### Crystals that contain phosphorus: effective hole mass and effective electron mass

Below are the effective hole mass and effective electron mass of 20 crystals that contain phosphorus. None of these numbers are measured. They come from r2SCAN calculations done in VASP.

```
crystal             hole mass (mₑ)  electron mass (mₑ)
In2AsP (F-43m)               0.094                0.04
Al3GaSb3P (Pm)               0.230                0.24
Al7Sb2P5 (R3m)               0.283                0.34
GaIn4BP6 (Cm)                0.172                0.18
Ga6Sb4AsP (Cm)               0.077                0.04
Na2Mg2SbP (P4mm)             0.495                0.29
Al4AsP3 (R3m)                0.363                0.32
Ga4InP5 (Cm)                 0.249                0.31
Ga5As3P2 (Imm2)              0.194                0.08
Ga2CuPSe2 (I-4m2)            0.243                0.09
AlBP2 (P3m1)                 0.430                0.41
Al7Sb3P4 (R3m)               0.306                0.37
AlInB2P4 (Amm2)              0.296                0.51
Sr6BiPN2 (Fm-3m)             0.267                0.26
Ga5InAs5P (Cm)               0.122                0.05
AlIn3As2P2 (Cmm2)            0.205                0.09
Ba3GaPO7 (P6_3mc)            1.514                0.54
Al3In2As3P2 (R3m)            0.271                0.36
LiIn3P2Te2 (P-4m2)           0.306                0.12
RbSn4P3O12 (F-43c)           2.450                1.19
```

- Looking at the effective hole mass, the range runs from 0.077 mₑ for Ga6Sb4AsP up to 2.450 mₑ for RbSn4P3O12.
- If you compare effective hole masses and effective electron masses, the crystals with the larger effective hole masses mostly also have the larger effective electron masses.
- An example that does not fit is Na2Mg2SbP against AlInB2P4: 0.495 mₑ against 0.296 mₑ in effective hole mass, but 0.29 mₑ against 0.51 mₑ in effective electron mass, so the effective electron mass of Na2Mg2SbP is smaller.
- A similar case is LiIn3P2Te2 against Ga4InP5. The effective hole mass of LiIn3P2Te2 is larger (0.306 mₑ versus 0.249 mₑ), but its effective electron mass of 0.12 mₑ is smaller than the 0.31 mₑ of Ga4InP5.